Here we compare 8 films that contain germanium. We calculate their density of states near the Fermi level and work function with rev-vdW-DF2, using VASP. The calculations start from crystal structures that PBEsol has already relaxed.

| crystal | crystal structure | film | DOS within 0.2 eV of the Fermi level (states/eV per atom) | work function (eV) |
|---|---|---|---|---|
| Li2AgGe(110) | Heusler | 8.7 Å | 0.381 | 3.6 |
| TiGe2(100) | Fddd | 3.7 Å | 0.689 | 4.2 |
| ThCu2Ge2(100) | – | 8 Å, Cu at the surface | 0.512 | 4.3 |
| TaGe2(0001) | P6_222 | 13.5 Å | 0.637 | 4.6 |
| Ge2SnPb(100) | Pmn2_1 | 6.6 Å | 0.391 | 4.8 |
| Ni2SiGe(110) | Pmc2_1 | 8.7 Å | 0.372 | 4.8 |
| PdPtSiGe(100) | Pmn2_1 | 3.6 Å | 0.564 | 5.0 |
| Si2GeC(11-20) | P3m1 | 5.2 Å | 0.503 | 5.3 |

The density of states near the Fermi level is highest for TiGe2(100) and lowest for Ni2SiGe(110): 0.689 states/eV per atom against 0.372 states/eV per atom. In this table, the work function and the density of states near the Fermi level show no clear relation.